**Computed volume per atom, minimum direct gap and effective electron mass, crystals of three elements**

The table below lists the volume per atom, minimum direct gap and effective electron mass of 14 crystals of three elements, which I calculated with PBEsol+D3(BJ)-ATM in the unnamed plane-wave code.

```
crystal	structure	volume per atom (Å³)	minimum direct gap (eV)	electron mass (mₑ)
CaMg2Bi2	P-3m1	28.19	0.679	0.28
GaInS2	P-6m2	22.62	1.062	0.15
CaMg2Sb2	P-3m1	26.61	1.415	0.30
GeSiC2	P-6m2	13.88	1.483	0.35
Al2AsP	P3m1	21.13	1.872	0.35
CuScO2	R-3m	12.30	2.176	0.62
BaTiO3	Amm2	12.38	2.230	0.63
SiCO4	Cmmm	7.35	2.313	0.46
Al3AsP2	P3m1	20.76	2.396	0.31
ZrTiO4	I-4m2	12.60	2.565	0.71
YAlO3	cubic perovskite	9.78	3.420	0.44
ZrGeO4	I-4m2	12.31	3.485	0.60
YAlO3	I4/mcm	9.83	3.627	0.62
YAlO3	Imma	9.91	4.360	0.77
```

On the whole, the effective electron mass is larger where the minimum direct gap is larger. YAlO3 (cubic perovskite) and BaTiO3 go against this. YAlO3 (cubic perovskite) has the larger minimum direct gap of the two, 3.420 eV compared with 2.230 eV, but its effective electron mass, 0.44 mₑ, is smaller than the 0.63 mₑ of BaTiO3. I see the same break in the pattern for Al3AsP2 compared with CuScO2. Al3AsP2 has a larger minimum direct gap, 2.396 eV to 2.176 eV, while its effective electron mass (0.31 mₑ) is smaller than that of CuScO2 (0.62 mₑ). I split the table: the 8 crystals that contain oxygen average 0.61 mₑ in effective electron mass, the remaining ones 0.29 mₑ. The effective electron mass ranges from 0.15 mₑ for GaInS2 to 0.77 mₑ for YAlO3 (Imma).